Crystals of space group P-43m: minimum optical phonon frequency and Young's modulus

Each row is one of 10 crystals of space group P-43m, and the columns give its minimum optical phonon frequency and Young's modulus as calculated with SevenNet-0 using SevenNet 0.13.0.

| crystal | min. optical phonon at Γ (cm⁻¹) | Young's modulus (GPa) |
|---|---|---|
| GeSn4C3 | 84.6 | 93.6 |
| TiSi3Ge4 | 51.4 | 33.8 |
| GePb4C3 | 39.3 | 38.5 |
| TaSi3Ge4 | 33.3 | 38.3 |
| Y4ZnAs4O | 59.7 | 81.4 |
| Y3ZnTlP4 | 46.4 | 18.1 |
| BaNa3LuSe4 | 51.2 | 25.1 |
| Al4Sb3As | 74.4 | 53.1 |
| Si5Ge3 | 118.0 | 93.5 |
| GaIn3As4 | 61.8 | 52.5 |

Start with the extremes: the minimum optical phonon frequency is highest for Si5Ge3, at 118.0 cm⁻¹, and lowest for TaSi3Ge4, at 33.3 cm⁻¹. As a rule, the higher the minimum optical phonon frequency, the higher the Young's modulus, though not without exceptions. Not every pair follows this. For TiSi3Ge4 and GePb4C3 the minimum optical phonon frequency is 51.4 cm⁻¹ and 39.3 cm⁻¹, and the Young's modulus is 33.8 GPa and 38.5 GPa, so TiSi3Ge4 has the higher minimum optical phonon frequency but the lower Young's modulus. Likewise, Y3ZnTlP4 has a higher minimum optical phonon frequency than TaSi3Ge4 (46.4 cm⁻¹ and 33.3 cm⁻¹), while its Young's modulus is lower (18.1 GPa and 38.3 GPa).